Comparison of zinc vacancies in crystals that contain tellurium by maximum shift of a host atom, outward shift of the neighbours and defect formation energy

All values below come from MACE-MPA-0 calculations in MACE and give the maximum shift of a host atom, outward shift of the neighbours and defect formation energy of 9 zinc vacancies in crystals that contain tellurium.

\begin{tabular}{lrrrrr}
\hline
crystal & crystal structure & defect & max. shift of a host atom (Å) & mean outward shift of neighbours (Å) & defect formation energy (eV) \\
\hline
ZnTe & I-4m2 & Zn vacancy, +1.5\% biaxial strain in the (001) plane, cell of 31 atoms & 0.14 & -0.1 & 1.665 \\
Zn2CdTe3 & P3m1 & Zn vacancy (site 2 of 2), cell of 23 atoms & 0.16 & -0.1 & 1.633 \\
Zn4HgTe5 & R3m & Zn vacancy (site 4 of 4), cell of 29 atoms & 0.16 & -0.1 & 1.846 \\
MgZnTe2 & P3m1 & Zn vacancy (site 2 of 2), cell of 31 atoms & 0.17 & -0.1 & 1.889 \\
MgZn2Te3 & Pmm2 & Zn vacancy (site 2 of 3), cell of 23 atoms & 0.18 & -0.1 & 2.040 \\
Zn2TeSe & P3m1 & Zn vacancy (next to 1 Se and 3 Te), +3\% biaxial strain in the (0001) plane, cell of 35 atoms & 0.19 & -0.2 & 1.950 \\
Zn3TeO6 & R3 & Zn vacancy (site 1 of 3), cell of 39 atoms & 0.21 & 0.1 & 4.453 \\
Mg2ZnCdTe4 & P3m1 & Zn vacancy, cell of 31 atoms & 0.22 & -0.1 & 1.733 \\
Zn3TeSeS & P3m1 & Zn vacancy (next to 3 Se and 1 Te), +0.75\% biaxial strain in the (0001) plane, cell of 23 atoms & 0.26 & -0.1 & 2.125 \\
\hline
\end{tabular}

- Across the table, maximum shifts of a host atom and defect formation energies mostly rise together.
- Compare the Zn vacancy in Mg2ZnCdTe4 with the Zn vacancy in MgZn2Te3: the maximum shift of a host atom of the Zn vacancy in Mg2ZnCdTe4 is larger at 0.22 Å (against 0.18 Å), but its defect formation energy of 1.733 eV is lower than the 2.040 eV of the Zn vacancy in MgZn2Te3.
- Of all entries, the Zn vacancy in Zn3TeSeS has the largest maximum shift of a host atom, 0.26 Å, and the Zn vacancy in ZnTe the smallest, 0.14 Å.

All defects here carry no charge, and their energies assume exchange of atoms with the pure elements.